**Computed density, extinction coefficient at 589 nm and volume per atom for a set of crystals that contain palladium**

Values of density, extinction coefficient at 589 nm and volume per atom are given for 10 crystals that contain palladium. They were obtained from PBEsol calculations run in VASP.

| crystal | structure | density (g/cm³) | extinction coefficient at 589 nm | volume per atom (Å³) |
|---|---|---|---|---|
| V2Ni5Pd5 | Pmmm | 10.28 | 5.29 | 12.5 |
| Pd3Sn | Cu3Au type | 11.59 | 4.85 | 15.7 |
| Nb2Ni5Pd5 | Pmmm | 10.58 | 4.41 | 13.2 |
| Ta2Ni5Pd5 | Pmmm | 12.42 | 3.90 | 13.2 |
| Cu2PdPtO4 | P2/m | 9.36 | 2.99 | 10.9 |
| Co2CuPdO4 | P2/m | 7.40 | 2.39 | 9.9 |
| Ta2PdO6 | P-42_1m | 8.77 | 0.77 | 11.9 |
| Ta2PdO6 | P4_2/mnm | 8.78 | 0.66 | 11.9 |
| Ta2PdO6 | Cmmm | 8.83 | 0.61 | 11.8 |
| Ba3PdO4 | I4/mmm | 6.89 | 0.01 | 17.6 |

The table shows a broad positive relation between extinction coefficient at 589 nm and density: a higher extinction coefficient at 589 nm usually accompanies a higher density. An exception is V2Ni5Pd5: its extinction coefficient at 589 nm is higher than that of Ta2Ni5Pd5 (5.29 against 3.90), yet its density is lower (10.28 g/cm³ against 12.42 g/cm³).

Another exception concerns Co2CuPdO4 and Ta2PdO6 (Cmmm). Although Co2CuPdO4 has a higher extinction coefficient at 589 nm than Ta2PdO6 (Cmmm) (2.39 against 0.61), its density is lower: 7.40 g/cm³ against 8.83 g/cm³. Crystals that contain oxygen (6 in the table) average 1.24 in extinction coefficient at 589 nm, against 4.61 for the others. Values of extinction coefficient at 589 nm along a group: V2Ni5Pd5 5.29, Nb2Ni5Pd5 4.41, Ta2Ni5Pd5 3.90. Each step down the group reduces the extinction coefficient at 589 nm.